### Calculated minimum direct gap and formation energy of crystals of space group Cm

The table below lists the calculated minimum direct gap and formation energy of 9 crystals of space group Cm, obtained with PBE in Quantum ESPRESSO.

| crystal | minimum direct gap (eV) | formation energy (eV/atom) |
|---|---|---|
| CuAg2TeS3Cl | 1.0 | -0.1802 |
| Ti2SnPb3O9 | 2.2 | -2.0016 |
| LaLuY2O6 | 3.8 | -3.4785 |
| Zn3CdO4 | 0.3 | -1.2801 |
| La2LuScO6 | 3.4 | -3.4438 |
| NaZrTiBiO6 | 3.2 | -2.4530 |
| Ga4As3P | 0.5 | -0.3617 |
| Sc2AlGaO6 | 3.7 | -2.8696 |
| YAl2Ga4InN8 | 1.8 | -0.6634 |

Of all entries, CuAg2TeS3Cl shows the highest formation energy (-0.1802 eV/atom), while LaLuY2O6 shows the lowest (-3.4785 eV/atom). As a rule, though not without exceptions, a higher formation energy goes with a smaller minimum direct gap in this table. Against the tendency, CuAg2TeS3Cl combines a higher formation energy than Zn3CdO4 (-0.1802 eV/atom against -1.2801 eV/atom) with a minimum direct gap that is larger (1.0 eV against 0.3 eV). If only the 6 crystals that contain oxygen are taken, the mean formation energy is -2.5878 eV/atom. Without them it is -0.4018 eV/atom.